Listed here are 10 crystals of space group Cmmm together with their lattice parameter c, Debye temperature and Grüneisen parameter, as calculated in Quantum ESPRESSO 7.5 at the PBEsol level.

```
crystal    c (Å)  elastic Debye temperature (K)  Grüneisen parameter at 300 K
TaMo        4.44                         325.50                          1.67
TaAl        4.19                         337.50                          1.56
WMo         4.45                         409.47                          1.68
VMo         4.20                         430.21                          1.58
NbAl        4.22                         457.74                          1.55
VAl         4.03                         583.16                          1.55
Si2SnPbO8   5.99                         604.43                          1.22
Si2GeSnO8   5.75                         799.16                          1.21
Si3SnO8     5.67                         890.46                          1.31
Si3GeO8     5.47                        1020.23                          1.24
```

- WMo has the largest Grüneisen parameter in the table, at 1.68, while Si2GeSnO8 has the smallest, at 1.21.
- The Debye temperature and the Grüneisen parameter tend to move in opposite directions across the table.
- Compare Si3SnO8 and Si2SnPbO8: the Grüneisen parameter is larger for Si3SnO8 (1.31 as opposed to 1.22), yet the Debye temperature of Si3SnO8 is higher, at 890.46 K against 604.43 K.
- Splitting the table, the 4 crystals that contain oxygen give a mean Grüneisen parameter of 1.25, while the others give 1.60.